Density, formation energy and mean nearest-neighbour distance across crystals of space group P6_3/mmc

We ran PET-MAD-S 1.6 in UPET 0.3.1 on 18 crystals of space group P6_3/mmc. What came out is the density, formation energy and mean nearest-neighbour distance you see in the table. The mean atomic mass isn't a calculated result. It follows straight from the formula.

| crystal | density (g/cm³) | formation energy (eV/atom) | mean atomic mass (u) | mean nearest-neighbour distance (Å) |
|---|---|---|---|---|
| HfRe2 | 18.0 | −0.45 | 183.64 | 2.7268 |
| Pt2Si3 | 9.9 | −0.53 | 94.88 | 2.4633 |
| ScZnAu | 9.6 | −0.68 | 102.44 | 2.7090 |
| CdAg2 | 9.4 | 0.06 | 109.38 | 2.8619 |
| Zr2InN | 7.4 | −1.24 | 77.82 | 2.4872 |
| La2Sn | 7.0 | −0.73 | 132.18 | 3.3151 |
| Ti2InN | 6.5 | −1.25 | 56.14 | 2.3144 |
| BeAgAs | 6.2 | 0.09 | 63.93 | 2.4592 |
| LiCdSn | 5.9 | −0.18 | 79.35 | 2.9602 |
| SrCuSb | 5.8 | −0.84 | 90.98 | 2.8765 |
| Ti2GaN | 5.8 | −1.36 | 44.87 | 2.2536 |
| Zr3AlC2 | 5.6 | −0.89 | 54.11 | 2.4173 |
| Zr2As2S | 5.5 | −1.08 | 72.87 | 2.6396 |
| YMgAg | 5.3 | −0.21 | 73.69 | 2.9629 |
| Ti2AlN | 4.3 | −1.31 | 34.18 | 2.2646 |
| TiC | 4.1 | −0.78 | 29.94 | 2.0798 |
| YAl3 | 3.6 | −0.47 | 42.46 | 2.8241 |
| NaBeAs | 3.2 | −0.54 | 35.64 | 2.5121 |

The density runs from 3.2 g/cm³ for NaBeAs up to 18.0 g/cm³ for HfRe2. Put the density next to the mean atomic mass. Mostly, when one goes up, so does the other. The trend isn't perfect. Compare Ti2InN with SrCuSb. Density: 6.5 g/cm³ and 5.8 g/cm³. Mean atomic mass: 56.14 u and 90.98 u. So Ti2InN has the higher density, but its mean atomic mass is lower. Why is SrCuSb less dense than Ti2InN? Its atoms are heavier, after all. The answer is space. Each atom in SrCuSb takes 26.08 Å³, against 14.41 Å³ in Ti2InN. Density is mean atomic mass over volume per atom. So the extra room wins. In the series Ti2AlN 4.3 g/cm³, Ti2GaN 5.8 g/cm³, Ti2InN 6.5 g/cm³, only one element changes, going down the group. And the density climbs every step of the way.